Here 16 crystals that contain niobium are listed with densities of states near the Fermi level. These values were calculated in VASP with PBE. The structures used here come from an earlier relaxation with PBEsol. Mean atomic masses come from the chemical formula alone.

\begin{tabular}{lrr}
\hline
crystal & DOS within 0.2 eV of the Fermi level (states/eV per atom) & mean atomic mass (u) \\
\hline
SrNbO3 (Imma) & 0.263 & 45.70 \\
Sr2HfNbO6 (P4/mmm) & 0.231 & 54.26 \\
NbO2 (P4\_2/mnm) & 0.496 & 41.63 \\
TaNbB2 (Amm2) & 0.219 & 73.87 \\
HfNb4N5 (Immm) & 0.349 & 62.01 \\
TiNbC2 (R-3m) & 0.316 & 41.20 \\
NbW2CN2 (C2) & 0.301 & 83.44 \\
Zr3NbN4 (Cmmm) & 0.378 & 52.83 \\
NbSi2 (P6\_422) & 0.391 & 49.69 \\
TiTaNbN3 (P3m1) & 0.419 & 60.62 \\
NbSi3Ge2C2 (Amm2) & 0.326 & 43.31 \\
TaNbC (P2/m) & 0.301 & 95.29 \\
Li2NbVSe6 (P4/m) & 0.401 & 63.16 \\
BaSrNb2O6 (Fm-3m) & 0.253 & 50.68 \\
NbO2 (I4\_1/amd) & 0.245 & 41.63 \\
Sr2ZrNbO6 (P4/mmm) & 0.202 & 45.54 \\
\hline
\end{tabular}

The density of states near the Fermi level ranges from 0.202 states/eV per atom for Sr2ZrNbO6 to 0.496 states/eV per atom for NbO2 (P4_2/mnm). Sorting the table by the mean atomic mass does not bring the densities of states near the Fermi level into any clear order.